Crystals of space group P4/mmm, minimum direct gaps

Calculated minimum direct gaps of 10 crystals of space group P4/mmm are given below. Method: AM05. Program: VASP 6.6.1. Mean atomic mass: from the formula, not from the calculations.

```
crystal    minimum direct gap (eV)  mean atomic mass (u)
ZrSnPb2O6                      2.4                 72.03
NbAlPb2O6                      0.8                 63.03
Cs2NaBiF6                      3.3                 61.18
Ba2HfTiO6                      2.4                 59.70
Ba2ZrGeO6                      2.1                 53.45
Rb2NaBiF6                      3.3                 51.69
K2NaBiF6                       3.4                 42.42
TiGe2SnO6                      1.9                 40.78
Ca2TiSnO6                      2.4                 34.27
YScAl2N4                       0.4                 30.48
```

The minimum direct gap of K2NaBiF6, 3.4 eV, is the largest in the table. That of YScAl2N4, 0.4 eV, is the smallest. In this table, minimum direct gap does not follow mean atomic mass in any clear way. Of the crystals listed, 3 contain sodium. Their mean minimum direct gap is 3.3 eV, against 1.8 eV for the others.